### Calculated exciton binding energy and energy of the first bright exciton for elemental crystals

Listed here are 8 elemental crystals together with their exciton binding energy and energy of the first bright exciton. The values were computed with HSE06+BSE in VASP. Structural relaxation had been carried out earlier with HSE06+D3, not with the method of these calculations.

```
crystal  structure  binding energy of the lowest direct exciton (eV)  first bright exciton (eV)
Kr             hcp                                              2.01                      6.637
N             Immm                                              6.40                      7.638
S           P3_221                                              0.76                      3.001
He             fcc                                              5.63                     15.331
S              R-3                                              1.06                      3.070
Ne             fcc                                              3.98                     10.676
Kr             bcc                                              2.03                      6.608
Ar             fcc                                              2.52                      7.663
```

As a tendency, the crystals whose exciton binding energy is larger also show a higher energy of the first bright exciton. Against the tendency, N shows a larger exciton binding energy than Ne (6.40 eV against 3.98 eV) together with a lower energy of the first bright exciton (7.638 eV against 10.676 eV). The energy of the first bright exciton ranges from 3.001 eV for S (P3_221) to 15.331 eV for He.